**Calculated minimum direct gap and effective electron mass of crystals of space group P-4m2**

For 12 crystals of space group P-4m2, the table reports the minimum direct gap and effective electron mass as calculated with PBE in Elk. The calculations use crystal structures relaxed beforehand with another method, PBEsol.

| crystal | minimum direct gap (eV) | electron mass (mₑ) |
|---|---|---|
| ScGaN2 | 2.82 | 0.307 |
| NbInO4 | 2.37 | 0.695 |
| YAlN2 | 2.26 | 0.289 |
| KNaZrN2 | 1.80 | 0.530 |
| AlInP2 | 1.76 | 0.342 |
| MgZnTe2 | 1.64 | 0.135 |
| CdZnS2 | 1.50 | 0.152 |
| Al3InAs2P2 | 1.33 | 0.362 |
| Al3InSb2As2 | 0.87 | 0.081 |
| Al2SbAs | 0.74 | 0.134 |
| Al2SbP | 0.64 | 0.212 |
| GaAlSb2 | 0.54 | 0.118 |

The effective electron mass and the minimum direct gap mostly rise together: a larger effective electron mass usually comes with a larger minimum direct gap. Compared with ScGaN2, KNaZrN2 has a larger effective electron mass (0.530 mₑ against 0.307 mₑ) and still a minimum direct gap that is smaller (1.80 eV against 2.82 eV).

A mean effective electron mass of 0.136 mₑ holds for the 4 crystals that contain antimony, against 0.351 mₑ for the rest. The table places NbInO4 at the top in effective electron mass with 0.695 mₑ and Al3InSb2As2 at the bottom with 0.081 mₑ.